Below are the minimum direct gap and ionisation energy for 10 films with (11-20) faces, calculated with LDA as implemented in SIESTA 5.4.2.

```
crystal,crystal structure,film,minimum direct gap (eV),ionisation energy (eV)
In3As2N(11-20),P3m1,8.0 Å,0.6,5.1
ZnSnN2(11-20),R3m,3.4 Å,1.2,5.8
BeGeAs2(11-20),R3m,3.8 Å,1.3,5.5
AlGaInAs3(11-20),P3m1,8.1 Å,1.4,5.2
In2SiS(11-20),R3m,4.3 Å,1.6,5.2
CdHgS2(11-20),R3m,4.1 Å,1.8,5.7
MgZn3O4(11-20),P3m1,8.0 Å,1.9,5.9
ZnSe(11-20),wurtzite,7.9 Å,2.4,6.0
GaAlN2(11-20),P3m1,6.2 Å,2.4,6.0
MgCdS2(11-20),P3m1,6.0 Å,2.7,6.4
```

There is a general tendency for the minimum direct gap to be larger where the ionisation energy is higher, with some exceptions. One pair that goes against the trend is ZnSnN2(11-20) and In2SiS(11-20). The ionisation energy is 5.8 eV for ZnSnN2(11-20) and 5.2 eV for In2SiS(11-20), while the minimum direct gap is 1.2 eV and 1.6 eV, so the minimum direct gap of ZnSnN2(11-20) is smaller despite its higher ionisation energy. MgCdS2(11-20) has the largest minimum direct gap in the table at 2.7 eV, while In3As2N(11-20) has the smallest at 0.6 eV.